Table of basal-plane product of resistivity and mean free path, c-axis Drude plasma energy and Fermi velocity for crystals of two elements

Values of basal-plane product of resistivity and mean free path, c-axis Drude plasma energy and Fermi velocity for 7 crystals of two elements are given below. They were computed with FLEUR MaX-R8.1 using WC. Crystal structures were relaxed with PBEsol before these calculations.

| crystal | structure | basal-plane product of resistivity and mean free path (×10⁻¹⁶ Ω m²) | c-axis Drude plasma energy (eV) | mean Fermi velocity (×10⁵ m/s) |
|---|---|---|---|---|
| CuIr | P4/mmm | 4.1 | 6.315 | 3.5 |
| TiAl | P4/mmm | 8.0 | 4.553 | 3.7 |
| ZrH2 | I4/mmm | 20.3 | 3.905 | 4.5 |
| MoC | WC type | 15.2 | 3.944 | 5.8 |
| CuMo | P4/mmm | 4.7 | 4.679 | 5.8 |
| MoP | WC type | 12.5 | 6.095 | 6.3 |
| AlAg | R-3m | 7.4 | 7.141 | 9.4 |

The data show a general tendency for basal-plane product of resistivity and mean free path to fall as c-axis Drude plasma energy rises. MoP departs from the tendency relative to TiAl: c-axis Drude plasma energy 6.095 eV against 4.553 eV, basal-plane product of resistivity and mean free path 12.5 ×10⁻¹⁶ Ω m² against 8.0 ×10⁻¹⁶ Ω m². Its basal-plane product of resistivity and mean free path is thus larger although its c-axis Drude plasma energy is higher.